Listed here are 12 crystals that contain cobalt together with their density of states near the Fermi level, degree of spin polarisation near the Fermi level and maximum atomic spin moment. The calculations used PBEsol as implemented in SIESTA 5.4.2.

<table>
<tr><th>crystal</th><th>structure</th><th>DOS within 0.2 eV of the Fermi level (states/eV per atom)</th><th>degree of spin polarisation (%)</th><th>max. spin moment of an atom (μB)</th></tr>
<tr><td>CoNiO3</td><td>R-3</td><td>0.473</td><td>65</td><td>0.75</td></tr>
<tr><td>Co2NiPt</td><td>P4/mmm</td><td>1.050</td><td>64</td><td>1.76</td></tr>
<tr><td>MnCoPt6</td><td>Pmm2</td><td>1.274</td><td>11</td><td>3.56</td></tr>
<tr><td>In2CoAu</td><td>P3m1</td><td>0.884</td><td>65</td><td>1.33</td></tr>
<tr><td>Co8PdRu</td><td>P2/m</td><td>1.250</td><td>41</td><td>1.72</td></tr>
<tr><td>Y2MnCoO6</td><td>P-6m2</td><td>0.458</td><td>71</td><td>3.57</td></tr>
<tr><td>Fe3Co4Pt</td><td>Cmmm</td><td>0.638</td><td>47</td><td>2.80</td></tr>
<tr><td>CoNiMo</td><td>I4mm</td><td>1.180</td><td>25</td><td>0.79</td></tr>
<tr><td>CoCu</td><td>WC type</td><td>1.042</td><td>67</td><td>1.54</td></tr>
<tr><td>BaCoO3</td><td>P6_3/mmc</td><td>0.470</td><td>94</td><td>0.79</td></tr>
<tr><td>CoCu2SnSe4</td><td>I-42m</td><td>0.503</td><td>42</td><td>1.98</td></tr>
<tr><td>ZnCo3NiCu3</td><td>P-6m2</td><td>0.802</td><td>53</td><td>1.49</td></tr>
</table>

As a rule, the entries with a higher density of states near the Fermi level are those with a lower degree of spin polarisation near the Fermi level. The trend does not hold for CoCu and CoCu2SnSe4. Although the density of states near the Fermi level of CoCu is higher (1.042 states/eV per atom versus 0.503 states/eV per atom), its degree of spin polarisation near the Fermi level is higher (67 % versus 42 %).